The following table collects the calculated minimum direct gap and electron affinity of 11 films with (100) faces. The calculations were carried out in GPAW at the r2SCAN level.

```
crystal	crystal structure	film	minimum direct gap (eV)	electron affinity (eV)
TaAlO4(100)	C2/m	11.6 Å	4.45	3.475
NaHS(100)	P2_1/m	11.3 Å	3.61	1.554
Ca3H2I4(100)	I4/mmm	4.5 Å	3.24	3.350
Cd2TeSe(100)	Pmn2_1	4.5 Å	2.32	3.494
Al2InSbAs2(100)	Imm2	4.2 Å	1.84	3.566
ZrS2(100)	Pca2_1	9.6 Å	1.68	2.969
YScInN3(100)	C2/m	9.8 Å	1.09	2.183
CuBiSeO(100)	P4/nmm	7.8 Å	0.75	3.623
Ga2InSb3(100)	I-4m2	8.9 Å	0.74	3.987
SiC(100)	Pmma	9.0 Å	0.36	4.061
PdP2(100)	C2/c	5.9 Å	0.29	4.904
```

The electron affinity ranges from 1.554 eV for NaHS(100) to 4.904 eV for PdP2(100). The electron affinity and the minimum direct gap tend to move in opposite directions across the table. An exception is TaAlO4(100) compared with YScInN3(100). Although TaAlO4(100) has the larger electron affinity, 3.475 eV against 2.183 eV, its minimum direct gap of 4.45 eV is larger than the 1.09 eV of YScInN3(100). A similar electron affinity does not imply a similar minimum direct gap. For TaAlO4(100) and Cd2TeSe(100) the electron affinity is 3.475 eV and 3.494 eV, while the minimum direct gap is 4.45 eV and 2.32 eV.